We calculated the minimum optical phonon frequency, density and volume per atom of 6 crystals of space group R3m with PBE+D4, using the unnamed plane-wave code, and collect the values below.

| crystal | min. optical phonon at Γ (cm⁻¹) | density (g/cm³) | volume per atom (Å³) |
|---|---|---|---|
| Hg2TeSe | 14.7 | 7.8 | 32.2 |
| Cd2TeSe | 26.7 | 5.7 | 31.5 |
| In2TeSe | 35.4 | 5.6 | 32.1 |
| Zn2TeSe | 43.8 | 5.5 | 25.4 |
| Ga2TeSe | 49.8 | 5.4 | 26.8 |
| Al2TeSe | 54.6 | 4.0 | 27.4 |

Of all entries, Al2TeSe has the highest minimum optical phonon frequency, 54.6 cm⁻¹, and Hg2TeSe the lowest, 14.7 cm⁻¹. Ordering the crystals by minimum optical phonon frequency gives precisely the opposite sequence to ordering them by density. The series Al2TeSe 54.6 cm⁻¹, Ga2TeSe 49.8 cm⁻¹, In2TeSe 35.4 cm⁻¹ replaces one element by the next heavier one in its group. The minimum optical phonon frequency drops each time.